# Shear modulus, minimum optical phonon frequency, density and maximum zone-centre phonon frequency without LO shift for a set of crystals that contain selenium

This table gives calculated values of shear modulus, minimum optical phonon frequency, density and maximum zone-centre phonon frequency without LO shift for 9 crystals that contain selenium. The calculations were done with PET-MAD-S 1.6+D3(BJ) in UPET.

```json
[
  {"crystal": "Hf3TiSe8 (C2/m)", "shear modulus (GPa)": 24, "min. optical phonon at Γ (cm⁻¹)": 47.10, "density (g/cm³)": 6.9, "max. phonon at Γ, no LO shift (cm⁻¹)": 254.8},
  {"crystal": "BiSb3Te4Se2 (Cm)", "shear modulus (GPa)": 17, "min. optical phonon at Γ (cm⁻¹)": 40.98, "density (g/cm³)": 6.6, "max. phonon at Γ, no LO shift (cm⁻¹)": 179.2},
  {"crystal": "BiSb3Te3Se3 (R3m)", "shear modulus (GPa)": 18, "min. optical phonon at Γ (cm⁻¹)": 17.89, "density (g/cm³)": 6.5, "max. phonon at Γ, no LO shift (cm⁻¹)": 194.2},
  {"crystal": "Sb2Te2Se (C2/m)", "shear modulus (GPa)": 18, "min. optical phonon at Γ (cm⁻¹)": 38.95, "density (g/cm³)": 6.2, "max. phonon at Γ, no LO shift (cm⁻¹)": 190.6},
  {"crystal": "ScSb3Te4Se2 (Pm)", "shear modulus (GPa)": 18, "min. optical phonon at Γ (cm⁻¹)": 39.80, "density (g/cm³)": 5.9, "max. phonon at Γ, no LO shift (cm⁻¹)": 229.5},
  {"crystal": "ZnInAsSe (R3m)", "shear modulus (GPa)": 25, "min. optical phonon at Γ (cm⁻¹)": 48.94, "density (g/cm³)": 5.5, "max. phonon at Γ, no LO shift (cm⁻¹)": 237.0},
  {"crystal": "TiSn3Se4S4 (P3m1)", "shear modulus (GPa)": 21, "min. optical phonon at Γ (cm⁻¹)": 17.38, "density (g/cm³)": 5.0, "max. phonon at Γ, no LO shift (cm⁻¹)": 343.2},
  {"crystal": "GaIn3Se2S2 (P3m1)", "shear modulus (GPa)": 17, "min. optical phonon at Γ (cm⁻¹)": 20.48, "density (g/cm³)": 5.0, "max. phonon at Γ, no LO shift (cm⁻¹)": 298.4},
  {"crystal": "Ge4SeS7 (P3m1)", "shear modulus (GPa)": 24, "min. optical phonon at Γ (cm⁻¹)": 20.40, "density (g/cm³)": 4.1, "max. phonon at Γ, no LO shift (cm⁻¹)": 417.1}
]
```

There is a tendency here: the higher the maximum zone-centre phonon frequency without LO shift, the lower the density. It does not hold for every pair. Not every pair follows this. The density of Hf3TiSe8 (6.9 g/cm³) is higher than that of Sb2Te2Se (6.2 g/cm³), even though Hf3TiSe8 has a higher maximum zone-centre phonon frequency without LO shift, 254.8 cm⁻¹ against 190.6 cm⁻¹. These results do not show whether each crystal can be made in practice, and some of them are known only on paper.